Calculated maximum zone-centre phonon frequency without LO shift, mean nearest-neighbour distance and minimum optical phonon frequency for crystals of space group Pmmm

In this example, UPET 0.3.1 and PET-OMAD-S were used to calculate the maximum zone-centre phonon frequency without LO shift, mean nearest-neighbour distance and minimum optical phonon frequency for 17 crystals of space group Pmmm, and the results are collected in the table below.

<table>
<tr><th>crystal</th><th>max. phonon at Γ, no LO shift (cm⁻¹)</th><th>mean nearest-neighbour distance (Å)</th><th>min. optical phonon at Γ (cm⁻¹)</th></tr>
<tr><td>ZrTiH2</td><td>1362.92</td><td>1.91</td><td>162.03</td></tr>
<tr><td>Li3Cu3AsN</td><td>884.03</td><td>2.04</td><td>-242.31</td></tr>
<tr><td>Pt3PbS4</td><td>443.35</td><td>2.37</td><td>-45.61</td></tr>
<tr><td>HfTi2VSi4</td><td>390.90</td><td>2.55</td><td>-88.11</td></tr>
<tr><td>Hf2TaVSi4</td><td>381.02</td><td>2.57</td><td>-81.58</td></tr>
<tr><td>LiLaGeP2</td><td>349.56</td><td>2.60</td><td>74.41</td></tr>
<tr><td>Al5Ru</td><td>427.54</td><td>2.60</td><td>126.06</td></tr>
<tr><td>Al3Ni</td><td>410.98</td><td>2.60</td><td>156.77</td></tr>
<tr><td>ZrMoSi2</td><td>431.16</td><td>2.62</td><td>-150.21</td></tr>
<tr><td>Hf7TaSi8</td><td>348.10</td><td>2.67</td><td>-41.53</td></tr>
<tr><td>TiTaRe2</td><td>315.49</td><td>2.68</td><td>104.77</td></tr>
<tr><td>W2SiGeTe8</td><td>260.91</td><td>2.69</td><td>-61.28</td></tr>
<tr><td>ZrHfSi2</td><td>347.68</td><td>2.72</td><td>107.12</td></tr>
<tr><td>Ta2NbWGe8</td><td>242.24</td><td>2.72</td><td>106.46</td></tr>
<tr><td>Hg6Te3SeS2</td><td>180.41</td><td>2.86</td><td>-79.14</td></tr>
<tr><td>Ti2CdPb</td><td>217.71</td><td>2.95</td><td>72.69</td></tr>
<tr><td>SnPb3Se2S2</td><td>188.07</td><td>2.97</td><td>-68.58</td></tr>
</table>

One trend stands out: when the mean nearest-neighbour distance is larger, the maximum zone-centre phonon frequency without LO shift is in most cases lower. Exceptions do occur, such as ZrMoSi2 compared with Hf2TaVSi4. With 2.62 Å against 2.57 Å, ZrMoSi2 has the larger mean nearest-neighbour distance, but its maximum zone-centre phonon frequency without LO shift (431.16 cm⁻¹) is higher than that of Hf2TaVSi4 (381.02 cm⁻¹).

A second exception appears when we compare Al5Ru with HfTi2VSi4. Of the two, Al5Ru has the larger mean nearest-neighbour distance (2.60 Å against 2.55 Å), yet its maximum zone-centre phonon frequency without LO shift is higher than that of HfTi2VSi4 (427.54 cm⁻¹ against 390.90 cm⁻¹). Among these crystals, SnPb3Se2S2 has the largest mean nearest-neighbour distance (2.97 Å). The smallest value, 1.91 Å, is found for ZrTiH2. As a beginner, you may be surprised to see negative phonon frequencies in this table. They are how imaginary frequencies are written, and they show that the structure is not stable in this form. Whether all of these crystals can be made is not something these calculations show. Some of them exist only on paper.